We calculated the mean nearest-neighbour distance and surface energy of 16 films with (100) faces that contain selenium with PET-OMat-S as implemented in UPET 0.3.1, and the table that follows reports the values obtained.

```
crystal          crystal structure    film  mean nearest-neighbour distance (Å)  surface energy (J/m²)
HfSiSe(100)                 P4/nmm   7.2 Å                               2.6278                   1.50
ZrSeO(100)                  P4/nmm   9.1 Å                               2.3654                   0.82
Zn5Se2S3(100)                   C2  17.3 Å                               2.3371                   0.72
ZrSe2(100)                  Pca2_1  10.0 Å                               2.6032                   0.65
Cd2SeS(100)                 P4/nmm   6.0 Å                               2.6605                   0.56
Al2CuAsSe2(100)              I-4m2   7.9 Å                               2.4115                   0.49
In2SeS(100)                 Pmn2_1   8.2 Å                               2.5288                   0.41
CuSe2(100)                    Pnnm   7.4 Å                               2.3829                   0.41
MgZn3CdSe5(100)               Imm2   8.2 Å                               2.4754                   0.31
Zn5TeSe2S2(100)              I-4m2   8.1 Å                               2.3959                   0.29
Pb6SeS5(100)                  C2/m  12.8 Å                               2.7850                   0.27
GaPSe4(100)                    I-4   6.0 Å                               2.2432                   0.25
PdSe2(100)                    Pa-3   9.3 Å                               2.4723                   0.21
ScSnSe2I(100)                I-4m2   4.5 Å                               2.6388                   0.16
SrAlGaSe4(100)              P4/nbm   7.7 Å                               2.5313                   0.16
Ge4Se5S3(100)                   C2   5.1 Å                               2.2950                   0.11
```

Comparing the mean nearest-neighbour distance with the surface energy, we find no consistent pattern in these data. For HfSiSe(100) the mean nearest-neighbour distance is 2.6278 Å and for ScSnSe2I(100) it is 2.6388 Å, so the two hardly differ, yet the surface energy amounts to 1.50 J/m² in the first case and 0.16 J/m² in the second.